# Calculated formation energy, net spin moment per atom, volume per atom and density for crystals of space group I4/m

For 8 crystals of space group I4/m, we calculated the formation energy, net spin moment per atom, volume per atom and density with PBEsol in VASP, and the results are gathered in the table below.

```
crystal,formation energy (eV/atom),net moment per atom (μB),volume per atom (Å³),density (g/cm³)
Co2NiPt12,-0.03,0.486,14.247,19.6
Ni2CuPt12,-0.04,0.109,14.242,19.6
Sr2RuSnO6,-2.07,0.200,12.668,6.4
Ca2HfRuO6,-2.67,0.200,11.990,6.3
Fe4Ni,0.04,2.158,11.095,8.4
Fe4Co,-0.01,2.284,10.995,8.5
Sr2NiSO6,-1.80,0.200,10.608,5.7
Li4TiH4,-0.20,0.276,9.714,1.5
```

Among these crystals, Co2NiPt12 has the largest volume per atom, at 14.247 Å³, and Li4TiH4 the smallest volume per atom, at 9.714 Å³. There is a general tendency for the density to be higher in crystals whose volume per atom is larger.

An exception appears with Sr2RuSnO6 and Fe4Co. The density of Sr2RuSnO6 is lower (6.4 g/cm³, against 8.5 g/cm³ for Fe4Co), even though Sr2RuSnO6 has the larger volume per atom (12.668 Å³, against 10.995 Å³). The density of a crystal is its mean atomic mass divided by its volume per atom. With the mass in u and the volume in Å³, multiplying by 1.6605 gives the density in g/cm³.